Calculated elastic constant C33 and elastic constant C11 for crystals that contain nitrogen

We calculated the elastic constant C33 and elastic constant C11 of 10 crystals that contain nitrogen with PBEsol, using GPAW 26.7.0. The results are summarized in the table.

```
crystal  structure  C33 (GPa)  C11 (GPa)
H4NF        P6_3mc      46.20         44
MgPbN2        R-3m     276.13        308
Sc5InN6     P4/mmm     381.46        422
YScN2       P4/mmm     387.66        375
YScAlN3       P3m1     428.30        375
ZrMoN2       P-6m2     610.60        517
ZrTiN2      P4/mmm     615.98        502
TiNbCN      P4/mmm     687.24        559
Ta2VN3       P-62m     710.61        554
MoN        WC type     786.40        652
```

The elastic constant C11 is highest for MoN and lowest for H4NF, with values of 652 GPa and 44 GPa. Crystals with a higher elastic constant C33 tend to have a higher elastic constant C11 as well. One exception is YScAlN3. Its elastic constant C33 of 428.30 GPa is higher than the 381.46 GPa of Sc5InN6, but its elastic constant C11, 375 GPa, is lower than that of Sc5InN6, 422 GPa.